The table below lists the formation energy and maximum zone-centre phonon frequency without LO shift of 6 crystals that contain caesium, all calculated with PBE+D3 in SIESTA 5.4.2.

```
crystal             formation energy (eV/atom)  max. phonon at Γ, no LO shift (cm⁻¹)
CsRbF2 (P4/mmm)                          −2.95                                   168
CsKF2 (P4/mmm)                           −2.92                                   197
CsNaF2 (P4/mmm)                          −2.72                                   257
CsAgF2 (P4/mmm)                          −1.84                                   268
CsNaH2O2 (Pm)                            −1.40                                  3650
Cs2AgSbI6 (P4/mmm)                       −1.20                                   129
```

Looking down the formation energy column, the largest value belongs to Cs2AgSbI6 (−1.20 eV/atom) and the smallest to CsRbF2 (−2.95 eV/atom). The maximum zone-centre phonon frequency without LO shift does not follow the formation energy in any clear way for these crystals.